**Crystals that contain iridium compared by minimum optical phonon frequency, basal-plane phonon-limited resistivity at 300 K and c-axis Drude plasma energy**

The table lists the minimum optical phonon frequency, basal-plane phonon-limited resistivity at 300 K and c-axis Drude plasma energy of 9 crystals that contain iridium. All values were calculated with PBEsol in the unnamed plane-wave code.

```
crystal	structure	min. optical phonon at Γ (cm⁻¹)	basal-plane phonon-limited resistivity at 300 K (μΩ cm)	c-axis Drude plasma energy (eV)
Al3NiCuIr	P4mm	108.2	9	3.12
NiIrGe	P4/nmm	67.5	80	3.81
Al3NiIrRu	P4mm	108.4	8	3.98
Hf2Al3Ir	R-3m	89.8	34	4.34
CuIr	WC type	108.0	17	4.45
Ir3Si2	P-3m1	139.9	4	5.78
AlIr2W	P4/mmm	113.9	7	5.84
TiIr2W	P4/mmm	92.3	18	6.18
CuIr	P-3m1	78.2	12	6.21
```

Crystals with a higher minimum optical phonon frequency tend to have a lower basal-plane phonon-limited resistivity at 300 K. Compare TiIr2W with CuIr (P-3m1). The minimum optical phonon frequency of TiIr2W is higher, at 92.3 cm⁻¹ against 78.2 cm⁻¹. But its basal-plane phonon-limited resistivity at 300 K is higher, at 18 μΩ cm against 12 μΩ cm.